For 10 crystals of 5 elements, the table gives the band gap and mean nearest-neighbour distance. These are calculated values, obtained with PBEsol in VASP.

```
crystal	band gap (eV)	mean nearest-neighbour distance (Å)
TaNb3Ge4Bi2Sb2 (I4mm)	0.00	2.7563
Cd2Sn2Pb2TeSe5 (Cm)	0.00	2.9003
AlGaIn2Sb2As2 (Pmm2)	0.00	2.5794
Cd4Hg4Te3Se4S (R3m)	0.00	2.6483
Sr3LaTaAl3O12 (Amm2)	0.00	2.0435
CsRbPdIBr5 (Imm2)	0.16	2.7722
AlB2SbAsP (Cm)	0.16	2.1410
Cs2CdPbBr5Cl (Pmmm)	0.57	2.9680
Al2Ga2GeSb2Te (C2)	0.61	2.5322
SnH5CBr3N2 (Amm2)	0.76	1.6139
```

The largest mean nearest-neighbour distance in the table belongs to Cs2CdPbBr5Cl, at 2.9680 Å. At the other end, SnH5CBr3N2 has the smallest mean nearest-neighbour distance, at 1.6139 Å. In this table the mean nearest-neighbour distance and the band gap show no clear relation to each other. With a mean nearest-neighbour distance of 2.5794 Å, AlGaIn2Sb2As2 is close to Al2Ga2GeSb2Te at 2.5322 Å. Their band gaps are not close, though, at 0.00 eV and 0.61 eV.